### Calculated mean nearest-neighbour distance and band gap for films that contain antimony

Each of the 11 films that contain antimony in the table has its mean nearest-neighbour distance and band gap listed, as calculated with WC in SIESTA.

```
crystal,crystal structure,film,mean nearest-neighbour distance (Å),band gap (eV)
Sn2SbCl(11-20),R-3m,6.7 Å,2.9483,0.000
CaSb2(010),P2_1/m,10.7 Å,3.0610,0.000
Sn2Sb2Se5(010),Cm,8.9 Å,2.7787,0.000
In5Bi3Sb2(100),–,"12 Å, Sb at the surface",3.0792,0.000
CdSb(001),Pbca,17.1 Å,2.7954,0.422
NaZnSb(100),P4/nmm,4.4 Å,2.7712,0.520
In2SbAs(11-20),R3m,8.9 Å,2.6970,0.777
MgGeSb2(11-20),P3m1,4.4 Å,2.6256,0.847
SrCuSb(11-20),P6_3/mmc,8.9 Å,2.7546,0.961
AlInSbN(11-20),P3m1,3.9 Å,2.0835,1.506
AlInSbN3(100),–,"10 Å, Sb at the surface",1.9840,1.920
```

- The mean nearest-neighbour distance ranges from 1.9840 Å for AlInSbN3(100) up to 3.0792 Å for In5Bi3Sb2(100).
- In most pairs, the crystal with the larger band gap has the smaller mean nearest-neighbour distance.
- The tendency does not hold for CdSb(001) and Sn2Sb2Se5(010). The band gap of CdSb(001) is larger, at 0.422 eV against 0.000 eV, but its mean nearest-neighbour distance is larger: 2.7954 Å against 2.7787 Å.